Computed minimum direct gap and density for crystals that contain copper

Below are 12 crystals that contain copper. For each one the table gives the minimum direct gap and density, as calculated with LDA+U in SIESTA 5.4.2.

```
crystal,structure,minimum direct gap (eV),density (g/cm³)
KCuO,I4/mmm,1.8,3.60
NaCuO,I4/mmm,1.7,3.98
AlInCu2S4,P-3m1,1.4,4.10
LiCuO,I4/mmm,2.2,4.42
AlInCu2Se4,P-3m1,0.8,5.14
ScGaCu2O4,P-3m1,2.2,5.54
ScInCu2O4,P-3m1,1.7,5.69
AlGaCu2O4,P-3m1,2.8,5.89
AlInCu2O4,P-3m1,1.9,6.01
BaCu2O2,I4_1/amd,1.7,6.33
CuBiO2,Immm,0.7,7.93
CuBiO2,P2_1/m,1.3,8.25
```

- In this table, minimum direct gap and density show no clear relation to each other.
- Consider the series AlInCu2O4 6.01 g/cm³, AlInCu2S4 4.10 g/cm³, AlInCu2Se4 5.14 g/cm³, where one element moves down its group. The density changes direction along the way.
- At the top end of the density range sits CuBiO2 (P2_1/m) with 8.25 g/cm³, and at the bottom end sits KCuO with 3.60 g/cm³.

Whether every one of these crystals can be synthesised is not something these calculations answer, and a few are purely hypothetical.